### Table of ionisation energy, mean nearest-neighbour distance, surface energy and minimum direct gap for films that contain titanium

All values in the table below are results of calculations with r2SCAN in VASP 6.6.1. They give the ionisation energy, mean nearest-neighbour distance, surface energy and minimum direct gap of 7 films that contain titanium.

| crystal | crystal structure | film | ionisation energy (eV) | mean nearest-neighbour distance (Å) | surface energy (J/m²) | minimum direct gap (eV) |
|---|---|---|---|---|---|---|
| TiSiC2(11-20) | P3m1 | 8.1 Å | 4.41 | 1.876 | 2.033 | 1.2 |
| Sr2ZrTiO6(100) | I4/m | 5.6 Å | 5.65 | 2.016 | 1.100 | 4.1 |
| Li2TiO3(010) | C2/c | 4.3 Å | 6.32 | 1.901 | 2.518 | 2.6 |
| CdTiO3(10-11) | R-3 | 8.7 Å | 6.34 | 1.917 | 1.212 | 3.1 |
| ZrTiO4(001) | C2/m | 7.2 Å | 6.44 | 1.932 | 1.472 | 3.5 |
| TiO2(001) | Pbcn | 7.3 Å | 6.96 | 1.856 | 1.459 | 2.5 |
| TiGeO4(100) | I-4m2 | 5.6 Å | 7.01 | 1.823 | 0.881 | 2.8 |

Crystals with a larger minimum direct gap tend to have a larger mean nearest-neighbour distance as well. Of TiGeO4(100) and TiSiC2(11-20), it is TiGeO4(100) that has the larger minimum direct gap (2.8 eV, against 1.2 eV for TiSiC2(11-20)). Its mean nearest-neighbour distance, however, is smaller: 1.823 Å against 1.876 Å.